## Table of ionisation energy, band gap and surface energy for films that contain aluminium

For 8 films that contain aluminium, we calculated the ionisation energy, band gap and surface energy with r2SCAN+D3(BJ), running the unnamed code. Here is what came out.

\begin{tabular}{lrrrrr}
\hline
crystal & crystal structure & film & ionisation energy (eV) & band gap (eV) & surface energy (J/m²) \\
\hline
Y2ScAlO6(11-20) & P-6m2 & 5.3 Å & 5.03 & 3.5 & 1.49 \\
GaAlP2(110) & I-42d & 7.7 Å & 5.81 & 1.6 & 1.12 \\
Al3GaO6(11-20) & R-3 & 9.8 Å & 8.00 & 4.3 & 1.96 \\
Al2SbP(11-20) & R3m & 18.5 Å & 4.92 & 0.7 & 0.76 \\
ScAlO3(11-20) & R3c & 5.1 Å & 6.72 & 4.2 & 1.84 \\
AlGaInAs3(010) & Imm2 & 4.2 Å & 5.42 & 1.7 & 0.69 \\
AlCuO2(10-10) & P6\_3/mmc & 4.9 Å & 4.78 & 1.7 & 1.33 \\
AlGa4P5(100) & Imm2 & 7.8 Å & 5.67 & 1.5 & 1.10 \\
\hline
\end{tabular}

Where the band gap is larger, the surface energy is usually higher too. A case that breaks the pattern is AlGaInAs3(010) next to AlGa4P5(100). Its band gap is larger, 1.7 eV compared with 1.5 eV, and still its surface energy is lower, 0.69 J/m² compared with 1.10 J/m². Averaged over the 4 crystals that contain oxygen, the band gap is 3.4 eV. The other crystals average 1.4 eV.